## Crystals that contain lead: calculated mean nearest-neighbour distance, density, minimum optical phonon frequency and maximum zone-centre phonon frequency without LO shift

The following table reports the mean nearest-neighbour distance, density, minimum optical phonon frequency and maximum zone-centre phonon frequency without LO shift of 9 crystals that contain lead. All values were computed at the MACE-MPA-0 level with MACE 0.3.16.

| crystal | structure | mean nearest-neighbour distance (Å) | density (g/cm³) | min. optical phonon at Γ (cm⁻¹) | max. phonon at Γ, no LO shift (cm⁻¹) |
|---|---|---|---|---|---|
| CdPbSeS | R3m | 2.862 | 7.10 | 52 | 193.3 |
| Pb3SbN | Pm-3m | 2.753 | 9.57 | -207 | 65.7 |
| GePb6C5 | P31m | 2.345 | 9.16 | 51 | 403.4 |
| NbSnPb2O6 | Fm-3m | 2.220 | 8.54 | -164 | 579.2 |
| Ba3Ta2PbO9 | P-3m1 | 2.200 | 7.56 | -101 | 763.6 |
| Sr2ZrPbO6 | Amm2 | 2.186 | 6.12 | -31 | 686.7 |
| HfAg2PbO4 | P-3m1 | 2.132 | 8.51 | 11 | 501.0 |
| ZrRu2PbO6 | P4/mmm | 2.110 | 8.08 | -228 | 772.2 |
| Sc2NbPbO6 | R32 | 2.022 | 6.04 | -251 | 691.2 |

As a rule, though not without exceptions, crystals whose maximum zone-centre phonon frequency without LO shift is higher have a smaller mean nearest-neighbour distance. One departure from the trend involves Ba3Ta2PbO9 and HfAg2PbO4: Ba3Ta2PbO9 has the higher maximum zone-centre phonon frequency without LO shift of the two (763.6 cm⁻¹ versus 501.0 cm⁻¹) but the larger mean nearest-neighbour distance (2.200 Å versus 2.132 Å). Of all entries, ZrRu2PbO6 shows the highest maximum zone-centre phonon frequency without LO shift, 772.2 cm⁻¹, and Pb3SbN the lowest, 65.7 cm⁻¹.

The table reports imaginary phonon frequencies as negative numbers. Where such a value occurs, the corresponding structure is not stable in this form.